Band gap and formation energy of crystals of four elements

For 8 crystals of four elements I calculated the band gap and formation energy with r2SCAN+D3(BJ), running the calculations in GPAW. The table lists the results. The mean atomic mass is not a result of the calculations. It follows directly from each formula.

```
crystal           band gap (eV)  mean atomic mass (u)  formation energy (eV/atom)
ZrPt2Te3Se3 (Cm)           0.00                122.34                     −0.6932
GeSnBi4Se8 (Cm)            0.17                118.50                     −0.3770
HfTaSnSe6 (P3m1)           0.00                105.78                     −0.9416
Nb2W2Se7S (P3m1)           0.00                 94.86                     −0.8308
Sb4Te2SeS3 (Pm)            0.55                 91.74                     −0.2546
ZrSnSe2S2 (P2/m)           0.00                 72.00                     −1.0596
Ti2Sn3Se5S5 (Cm)           0.50                 67.13                     −0.8591
SnBiPS6 (R3)               0.82                 61.22                     −0.2922
```

I split the table into the 5 crystals that contain sulfur and the others. The mean band gap is 0.37 eV for the first group and 0.06 eV for the second. Crystals with a larger band gap mostly have a higher formation energy as well. This does not hold for Ti2Sn3Se5S5 and ZrPt2Te3Se3: Ti2Sn3Se5S5 has the larger band gap of the two, 0.50 eV against 0.00 eV, and still the lower formation energy, −0.8591 eV/atom against −0.6932 eV/atom.